Table of mean nearest-neighbour distance, Young's modulus, bulk modulus and elastic constant C13 for crystals of space group R3m

This memo reports mean nearest-neighbour distance, Young's modulus, bulk modulus and elastic constant C13 for 13 crystals of space group R3m. All values come from SevenNet-0 calculations in SevenNet.

```
crystal,mean nearest-neighbour distance (Å),Young's modulus (GPa),bulk modulus (GPa),C13 (GPa)
MgMnS2,2.44,51,53.25,36
Si3C,2.00,118,105.11,85
Al2Cd3O6,2.05,54,123.86,109
NaFe4BiO8,2.03,73,91.23,65
AlB4Sb4N,2.08,86,85.85,50
SiGe4SnN8,1.92,295,215.85,115
Mg2Zn3O5,2.00,112,122.69,77
Ga2AsP,2.40,75,65.59,43
Zr2SnPbO6,2.11,108,102.18,60
AlGa4SbAs4,2.50,59,53.19,34
NaTi4BiO8,2.03,74,121.58,90
Al7Sb2As2P3,2.44,68,66.32,42
ZrHfSn2O6,2.08,101,94.46,52
```

AlGa4SbAs4 has the largest mean nearest-neighbour distance in the table, at 2.50 Å, and SiGe4SnN8 the smallest, at 1.92 Å. Crystals with a larger mean nearest-neighbour distance mostly have a lower elastic constant C13. The trend fails for Al2Cd3O6 against Mg2Zn3O5: Al2Cd3O6 leads in mean nearest-neighbour distance (2.05 Å against 2.00 Å), but its elastic constant C13 is higher (109 GPa against 77 GPa). Al2Cd3O6 and NaFe4BiO8 share almost the same mean nearest-neighbour distance (2.05 Å, 2.03 Å) and still differ clearly in elastic constant C13 (109 GPa, 65 GPa).